**Calculated effective electron mass, band gap and density of crystals that contain cadmium**

Values of effective electron mass, band gap and density are given for 11 crystals that contain cadmium. They were obtained from AM05 calculations run in SIESTA.

| crystal | structure | electron mass (mₑ) | band gap (eV) | density (g/cm³) |
|---|---|---|---|---|
| CsCdBr3 | cubic perovskite | 0.1 | 0.5 | 4.7 |
| ZnCd3Te3Se | R3m | 0.1 | 0.5 | 5.8 |
| Cd2GeSnO6 | R3 | 0.1 | 0.6 | 7.3 |
| BeCd3Te2Se2 | P3m1 | 0.1 | 0.6 | 5.5 |
| ZnCdTe2 | P-4m2 | 0.1 | 0.9 | 5.6 |
| Mg2Zn5CdO8 | Pm | 0.2 | 0.9 | 5.2 |
| ZnCdPbSe3 | P3m1 | 0.6 | 1.2 | 5.9 |
| NaAlCd2Te4 | I-42m | 0.1 | 1.3 | 4.8 |
| CdSiO3 | R32 | 0.3 | 1.6 | 6.1 |
| NbVZnCdO7 | P1 | 1.7 | 2.7 | 4.7 |
| Y2CdSiO6 | R-3 | 0.5 | 3.5 | 5.9 |

No clear relation between band gap and density appears in this table.